# Defect formation energy, outward shift of the neighbours and maximum shift of a host atom of gallium vacancies

These 7 gallium vacancies are listed with their defect formation energy, outward shift of the neighbours and maximum shift of a host atom, which we calculated with PBEsol in VASP.

\begin{tabular}{lrrrrr}
\hline
crystal & crystal structure & defect & defect formation energy (eV) & mean outward shift of neighbours (Å) & max. shift of a host atom (Å) \\
\hline
AlGaPN & Pmm2 & Ga vacancy, cell of 31 atoms & 2.410 & -0.09 & 0.60 \\
Al3GaSb3As & R3m & Ga vacancy, cell of 31 atoms & 2.550 & -0.29 & 0.34 \\
Ga3In2As4P & R3m & Ga vacancy (site 1 of 3), cell of 29 atoms & 3.188 & -0.24 & 0.31 \\
Al2Ga6AsP7 & P3m1 & Ga vacancy (site 5 of 6), cell of 47 atoms & 4.014 & -0.27 & 0.48 \\
Sc3Ga2N5 & C2/m & Ga vacancy, cell of 29 atoms & 5.233 & 0.16 & 0.21 \\
Al2Ga2InN5 & R3m & Ga vacancy (site 2 of 2), cell of 29 atoms & 7.214 & 0.23 & 0.24 \\
GaInO3 & R32 & Ga vacancy, cell of 39 atoms & 9.400 & 0.18 & 0.23 \\
\hline
\end{tabular}

- The highest defect formation energy belongs to the Ga vacancy in GaInO3, at 9.400 eV, and the lowest defect formation energy to the Ga vacancy in AlGaPN, at 2.410 eV.
- Crystals with a higher defect formation energy tend to have a smaller maximum shift of a host atom, though not in every case.
- Take the Ga vacancy in Al2Ga6AsP7 and the Ga vacancy in Al3GaSb3As: the defect formation energy is higher for the Ga vacancy in Al2Ga6AsP7 (4.014 eV against 2.550 eV), but the maximum shift of a host atom is larger (0.48 Å against 0.34 Å).

The defect energies are for neutral defects, with atoms exchanged with the pure elements.